Table of mean nearest-neighbour distance, work function and density of states near the Fermi level for films with (10-10) faces

Here we compare 12 films with (10-10) faces. We calculate their mean nearest-neighbour distance, work function and density of states near the Fermi level with PBE, using VASP.

| crystal | crystal structure | film | mean nearest-neighbour distance (Å) | work function (eV) | DOS within 0.2 eV of the Fermi level (states/eV per atom) |
|---|---|---|---|---|---|
| Pd(10-10) | hcp | 19.2 Å | 2.7391 | 5.183 | 2.3 |
| Ni(10-10) | – | 9 Å, Ni at the surface | 2.4358 | 4.941 | 1.9 |
| CoAg(10-10) | R-3m | 5.5 Å | 2.4907 | 4.412 | 1.2 |
| VMoN2(10-10) | P-3m1 | 9.7 Å | 2.0423 | 4.328 | 0.5 |
| CuAuSn2(10-10) | – | 8 Å, Sn at the surface | 2.6782 | 4.199 | 0.6 |
| Zn(10-10) | – | 12 Å, Zn at the surface | 2.6558 | 4.178 | 0.3 |
| Hf2NbN3(10-10) | P-3m1 | 11.0 Å | 2.1402 | 4.130 | 0.4 |
| Hf4Si3C(10-10) | – | 13 Å, C at the surface | 2.5854 | 4.050 | 0.3 |
| ZrTiN2(10-10) | R-3m | 4.5 Å | 2.0042 | 3.916 | 0.5 |
| Ti4Al2CN(10-10) | P-3m1 | 13.1 Å | 2.2519 | 3.767 | 0.7 |
| Mg2Zn(10-10) | P-62m | 18.5 Å | 2.8609 | 3.544 | 0.3 |
| ZrN(10-10) | NiAs type | 8.3 Å | 2.2435 | 3.423 | 0.4 |

Where the density of states near the Fermi level is higher, the work function tends to be larger too. Compare Ti4Al2CN(10-10) and Zn(10-10). The density of states near the Fermi level of Ti4Al2CN(10-10) is higher, 0.7 states/eV per atom against 0.3 states/eV per atom, but its work function is smaller: 3.767 eV against 4.178 eV.